The defect formation energy and maximum gap near the Fermi level of 8 aluminium interstitials were obtained from PBEsol calculations run in VASP 6.6.1, and the results are tabulated here.

| crystal | crystal structure | defect | defect formation energy (eV) | max. gap near the Fermi level (eV) |
|---|---|---|---|---|
| AlN | P6_3/mmc | Al interstitial, cell of 49 atoms | 13.69 | 2.03 |
| AlGaO3 | R-3 | Al interstitial, cell of 41 atoms | 5.33 | 2.62 |
| AlGaIn2N4 | P2_1 | Al interstitial, cell of 33 atoms | 4.20 | 0.63 |
| AlAs | wurtzite | Al interstitial, cell of 37 atoms | 3.64 | 0.79 |
| Al5AsP4 | I-4 | Al interstitial, cell of 41 atoms | 3.48 | 1.27 |
| Al5SbAs3P | Cm | Al interstitial, cell of 31 atoms | 2.61 | 0.27 |
| AlGaPN | Pmn2_1 | Al interstitial, cell of 33 atoms | 2.35 | 0.27 |
| GaAlAs2 | P3m1 | Al interstitial, −0.8% biaxial strain in the (0001) plane, cell of 37 atoms | 1.95 | 0.78 |

The highest defect formation energy in the table, 13.69 eV, was found for the Al interstitial in AlN. The lowest, 1.95 eV, was found for the Al interstitial in GaAlAs2. Crystals with a larger maximum gap near the Fermi level mostly had a higher defect formation energy as well. The tendency did not hold for the Al interstitial in Al5AsP4 and the Al interstitial in AlGaIn2N4. The Al interstitial in Al5AsP4 had a maximum gap near the Fermi level of 1.27 eV and a defect formation energy of 3.48 eV, while the Al interstitial in AlGaIn2N4 had 0.63 eV and 4.20 eV, so the larger maximum gap near the Fermi level came with the lower defect formation energy.

Only neutral defects were considered, and their energies assumed exchange of atoms with the pure elements.